Computed defect formation energy and maximum shift of a host atom, point defects in crystals that contain gallium

Below are calculated values of defect formation energy and maximum shift of a host atom for 11 point defects in crystals that contain gallium. All calculations used SevenNet-l3i5 in SevenNet.

| crystal | crystal structure | defect | defect formation energy (eV) | max. shift of a host atom (Å) |
|---|---|---|---|---|
| AlGa3In4N8 | P-4 | Al-on-In antisite (site 1 of 3), cell of 32 atoms | -2.69 | 0.221 |
| GaAlP2 | R3m | O interstitial, cell of 29 atoms | -1.74 | 0.514 |
| Ga3In2N5 | R3m | Ga-on-In antisite (site 1 of 2), cell of 30 atoms | -1.37 | 0.164 |
| Ga2AsP | Cmm2 | As-on-P antisite (site 2 of 2), cell of 32 atoms | 0.14 | 0.081 |
| GaAs | zinc blende | As-on-Ga antisite, cell of 32 atoms | 0.41 | 0.068 |
| Al2Ga3Sb3As2 | Imm2 | Sb-on-As antisite, cell of 30 atoms | 0.45 | 0.126 |
| Ga3Sb2As | Imm2 | H interstitial, cell of 31 atoms | 0.70 | 0.339 |
| LaGa3Pd2 | P6/mmm | Ga interstitial, cell of 37 atoms | 1.18 | 1.204 |
| Al3Ga5As8 | P3m1 | As-on-Al antisite (site 3 of 3), cell of 48 atoms | 1.39 | 0.064 |
| GaP | zinc blende | Ga interstitial, cell of 33 atoms | 2.42 | 0.114 |
| Al3GaO6 | R3 | Al vacancy (site 1 of 3), cell of 39 atoms | 11.40 | 0.171 |

The data give no clear link between the defect formation energy and the maximum shift of a host atom. Of all entries, the Ga interstitial in LaGa3Pd2 has the largest maximum shift of a host atom (1.204 Å). The smallest belongs to the As-on-Al antisite in Al3Ga5As8 (0.064 Å). Each defect is neutral, and its energy is taken with respect to the pure elements as the source or sink of atoms.